Using UPET at the PET-OMat-S level, I obtained the mean nearest-neighbour distance and density of 15 crystals that contain bismuth, as listed below. Unlike the other columns, the mean atomic mass comes from the formula and not from any calculation.

```
crystal     structure  mean nearest-neighbour distance (Å)  density (g/cm³)  mean atomic mass (u)
AuBi        NiAs type                                 2.93           12.831                 203.0
AlGaBiP          Ima2                                 2.50            5.237                  84.2
Fe2NiBi3S8        R3m                                 2.41            5.577                  75.3
Rb2Mg2BiSb       P4mm                                 3.25            4.228                  91.7
InNi3AgBi       P-6m2                                 2.65           10.236                 101.3
NbGaBi             Cc                                 2.83            9.307                 123.9
BiSb              R3m                                 3.04            8.004                 165.4
GaBiO3            R3c                                 2.03            8.601                  65.3
Ba2Bi3           Immm                                 3.45            7.524                 180.3
Cs4NbBiI12       R-3m                                 3.17            4.317                 130.9
PbBiSbTe4       I-4m2                                 3.09            6.817                 149.8
Al5Bi2Sb3         R3m                                 2.72            4.840                  91.8
Fe6PbBi         P-6m2                                 2.56           10.053                  93.9
NaBiO3            R-3                                 2.19            6.115                  56.0
La2ScBiO6      P4/mmm                                 2.24            6.701                  62.8
```

In most cases, the crystal with the higher mean atomic mass also has the larger mean nearest-neighbour distance. One counterexample is AuBi compared with Rb2Mg2BiSb. Its mean atomic mass is higher (203.0 u versus 91.7 u), while its mean nearest-neighbour distance is smaller (2.93 Å versus 3.25 Å).